## Density and Fermi velocity of crystals that contain copper

Using PBEsol as implemented in GPAW, we computed the density and Fermi velocity of 9 crystals that contain copper, and the table shows them side by side. The mean atomic mass is not a calculated result. It follows directly from the chemical formula.

```
crystal	structure	mean atomic mass (u)	density (g/cm³)	mean Fermi velocity (×10⁵ m/s)
Ti2CuPd	Pmm2	66.4	7.617	2.502
ZnFeCuMo	P4mm	70.2	9.068	3.473
CaCuO2	P4/mmm	33.9	4.863	6.695
Al2CuPt	P3m1	78.1	8.934	6.925
ZnNiCuAu	F-43m	96.1	12.140	7.394
CuPt	WC type	129.3	15.896	7.525
Cu3Pt	P4/mmm	96.4	12.959	8.040
AlCu2Sn	P-6m2	68.2	6.821	10.721
AlCu2Ag	P4mm	65.5	8.029	11.003
```

Across the table, densities run from 4.863 g/cm³ for CaCuO2 to 15.896 g/cm³ for CuPt. Crystals with a higher mean atomic mass tend to have a higher density as well. The rule does not hold for every pair. AlCu2Sn has a higher mean atomic mass than AlCu2Ag (68.2 u against 65.5 u), yet a lower density (6.821 g/cm³ against 8.029 g/cm³). AlCu2Sn has heavier atoms than AlCu2Ag, yet it is the less dense crystal. The explanation lies in the volume per atom, 16.601 Å³ for AlCu2Sn and 13.543 Å³ for AlCu2Ag. Dividing the mean atomic mass by this larger volume gives AlCu2Sn the lower density. Among the 3 crystals that contain platinum, the mean density is 12.596 g/cm³, compared with 8.090 g/cm³ among the others.